### Films that contain sodium: minimum direct gap and ionisation energy

Listed here are 12 films that contain sodium with their minimum direct gap and ionisation energy, as calculated with LDA in CP2K.

```
crystal         crystal structure                    film  minimum direct gap (eV)  ionisation energy (eV)
NaAsHF5(001)                    –   8 Å, H at the surface                    5.609                     8.1
NaSbO2(001)                  C2/c                   8.7 Å                    1.766                     4.8
NaNO2(010)                   Imm2                  10.8 Å                    1.970                     6.4
NaAsBrF5(001)                   –  8 Å, Br at the surface                    2.762                     7.4
NaYAsBr(11-20)                R3m                  16.5 Å                    1.515                     4.4
Na2Se(110)           antifluorite                   4.8 Å                    2.116                     4.6
NaAsF6(001)                     –   8 Å, F at the surface                    5.196                     9.9
NaBiS2(11-20)                R-3m                   4.0 Å                    2.394                     4.9
NaAsClF5(001)                   –  8 Å, Cl at the surface                    3.477                     8.1
Na2Te(111)           antifluorite                   4.1 Å                    2.243                     4.5
Na3Bi(10-10)             P6_3/mmc                   4.7 Å                    0.234                     2.9
NaMgSb(001)                P4/nmm                   7.6 Å                    1.255                     3.4
```

Of the crystals listed, NaAsHF5(001) has the largest minimum direct gap, 5.609 eV, and Na3Bi(10-10) the smallest, 0.234 eV. On the whole, the ionisation energy is higher where the minimum direct gap is larger. Na2Te(111) has a larger minimum direct gap than NaSbO2(001) (2.243 eV against 1.766 eV), yet its ionisation energy is lower: 4.5 eV against 4.8 eV. Averaged over the 4 crystals that contain fluorine, the minimum direct gap comes to 4.261 eV, against 1.687 eV for the rest.